The table lists 10 films with (010) faces with their ionisation energy, minimum direct gap and electron affinity. Every value comes from my HSE06@PBE calculations in GPAW 26.7.0. The structures themselves come from an earlier relaxation with r2SCAN.

<table>
<tr><th>crystal</th><th>crystal structure</th><th>film</th><th>ionisation energy (eV)</th><th>minimum direct gap (eV)</th><th>electron affinity (eV)</th></tr>
<tr><td>ZnCdSe2(010)</td><td>Pmc2_1</td><td>14.4 Å</td><td>6.2</td><td>2.086</td><td>4.088</td></tr>
<tr><td>Cd2HgSeS2(010)</td><td>Cm</td><td>4.1 Å</td><td>6.3</td><td>2.588</td><td>3.757</td></tr>
<tr><td>CdP2(010)</td><td>Pna2_1</td><td>11.0 Å</td><td>5.2</td><td>1.513</td><td>3.682</td></tr>
<tr><td>Al2GaAsP2(010)</td><td>Imm2</td><td>7.8 Å</td><td>5.9</td><td>2.455</td><td>3.950</td></tr>
<tr><td>MgZnO2(010)</td><td>Cm</td><td>6.5 Å</td><td>7.1</td><td>3.872</td><td>3.226</td></tr>
<tr><td>AlB2N3(010)</td><td>Cc</td><td>4.0 Å</td><td>6.8</td><td>3.911</td><td>2.845</td></tr>
<tr><td>CaCl2(010)</td><td>Pnnm</td><td>19.2 Å</td><td>8.8</td><td>6.888</td><td>1.992</td></tr>
<tr><td>CaH2(010)</td><td>Pnma</td><td>8.8 Å</td><td>5.1</td><td>4.332</td><td>0.876</td></tr>
<tr><td>MgCd2S3(010)</td><td>Imm2</td><td>18.4 Å</td><td>6.9</td><td>2.829</td><td>4.121</td></tr>
<tr><td>CaF2(010)</td><td>Pmc2_1</td><td>12.5 Å</td><td>9.7</td><td>8.025</td><td>1.664</td></tr>
</table>

Where the electron affinity is larger, the minimum direct gap is mostly smaller. One case that goes against this is MgCd2S3(010) and CdP2(010): MgCd2S3(010) has the larger electron affinity of the two (4.121 eV against 3.682 eV), yet its minimum direct gap of 2.829 eV is larger than the 1.513 eV of CdP2(010).